The following table holds densities of states near the Fermi level of 7 crystals that contain silver, as computed with AM05 in VASP. We take structures that were relaxed beforehand with PBE, not with the method of these calculations. The mean atomic mass is not a calculated result. It follows directly from the formula.

\begin{tabular}{lrr}
\hline
crystal & mean atomic mass (u) & DOS within 0.2 eV of the Fermi level (states/eV per atom) \\
\hline
NiAgRu (Fmm2) & 89.21 & 1.59 \\
CoAgSnSb (Pmn2\_1) & 101.82 & 0.66 \\
AgRh3B4 (Pmm2) & 57.48 & 0.61 \\
AgPtSnSb (Pmn2\_1) & 135.86 & 0.48 \\
YAg2 (I4/mmm) & 101.55 & 0.43 \\
AlAg (R-3m) & 67.43 & 0.36 \\
Ag3Sb (Pmm2) & 111.34 & 0.29 \\
\hline
\end{tabular}

For this set, knowing the mean atomic mass tells us little about the density of states near the Fermi level. For the density of states near the Fermi level, NiAgRu leads the table with 1.59 states/eV per atom, and Ag3Sb comes last with 0.29 states/eV per atom.